For 6 crystals of space group P4/mmm, the minimum direct gaps were calculated in Elk with revPBE. The results are tabulated here. Structures: relaxed with PBE before these calculations. Mean atomic mass is taken from the formula, not from the calculations.

| crystal | mean atomic mass (u) | minimum direct gap (eV) |
|---|---|---|
| KNaTa2O6 | 52.0 | 2.42 |
| CsNaTa2O6 | 61.4 | 2.30 |
| Cs2HBr | 86.7 | 3.50 |
| Cs2BrF | 91.2 | 4.65 |
| Cs2BrCl | 95.3 | 4.73 |
| Cs2IBr | 118.2 | 4.00 |

In most cases, the minimum direct gap is larger where the mean atomic mass is higher. One case against the trend: for CsNaTa2O6 the mean atomic mass is 61.4 u and the minimum direct gap is 2.30 eV, for KNaTa2O6 the mean atomic mass is 52.0 u and the minimum direct gap is 2.42 eV. The higher mean atomic mass here comes with the smaller minimum direct gap.